## A comparison of net spin moment per atom and density across crystals that contain nickel

This table summarizes calculated values of net spin moment per atom and density for 7 crystals that contain nickel. Each value comes from PBEsol, as implemented in the unnamed code.

| crystal | structure | net moment per atom (μB) | density (g/cm³) |
|---|---|---|---|
| Mn3Fe2Ni4Pt3 | Pm | 1.31 | 12.49 |
| VNiAsO6 | Cc | 0.22 | 4.14 |
| Nb2NiO6 | P-1 | 0.22 | 5.20 |
| MnFe3Ni2Pt2 | Pmmm | 1.70 | 12.25 |
| FeNi2Ge | P4/mmm | 0.59 | 9.13 |
| MnFeNi4Pt2 | I4/mmm | 1.21 | 12.67 |
| Co2Ni2Pt | R3m | 0.97 | 12.28 |

The density ranges from 4.14 g/cm³ for VNiAsO6 to 12.67 g/cm³ for MnFeNi4Pt2. Crystals with a higher density tend to have a larger net spin moment per atom as well. Among the departures from this tendency is MnFeNi4Pt2. Its density of 12.67 g/cm³ exceeds the 12.25 g/cm³ of MnFe3Ni2Pt2, whereas its net spin moment per atom (1.21 μB) is smaller than the 1.70 μB found for MnFe3Ni2Pt2.